Listed below are the formation energy, volume per atom and density of 11 crystals that contain hafnium, as calculated using PBEsol and the VASP 6.6.1 code. The values of the mean atomic mass derive from the formula of each crystal, not from the calculations.

| crystal | formation energy (eV/atom) | mean atomic mass (u) | volume per atom (Å³) | density (g/cm³) |
|---|---|---|---|---|
| Cs4HfTiCl12 (R-3m) | -2.0058 | 65.7 | 30.0 | 3.64 |
| HfTi7Si8 (Pmmm) | -0.6013 | 46.1 | 14.5 | 5.29 |
| HfSi2GeO8 (I-4m2) | -2.6105 | 36.3 | 10.1 | 5.96 |
| HfSi2GeO8 (P1) | -2.7012 | 36.3 | 10.0 | 6.04 |
| Y2HfTiO7 (Imma) | -3.5733 | 46.9 | 12.1 | 6.42 |
| HfNiSi2 (Pmm2) | -0.5053 | 73.3 | 14.5 | 8.42 |
| Zr3Hf5Si8 (Pm) | -0.9482 | 86.9 | 16.9 | 8.53 |
| Zr2HfTiNb2N6 (Amm2) | -1.7004 | 56.6 | 10.9 | 8.59 |
| Hf2Ti3CN4 (R-3m) | -1.7423 | 56.9 | 10.3 | 9.15 |
| ZrHfCrN3 (P3m1) | -1.4886 | 60.6 | 10.5 | 9.62 |
| HfPtSiP (P4/nmm) | -0.6962 | 108.2 | 15.6 | 11.48 |

There is a tendency for the volume per atom to increase along with the mean atomic mass: crystals with a higher mean atomic mass mostly have a larger volume per atom. An exception is ZrHfCrN3: its mean atomic mass (60.6 u) is higher than that of HfTi7Si8 (46.1 u), yet its volume per atom (10.5 Å³) is smaller than that of HfTi7Si8 (14.5 Å³). The volume per atom ranges from 10.0 Å³ for HfSi2GeO8 (P1) to 30.0 Å³ for Cs4HfTiCl12.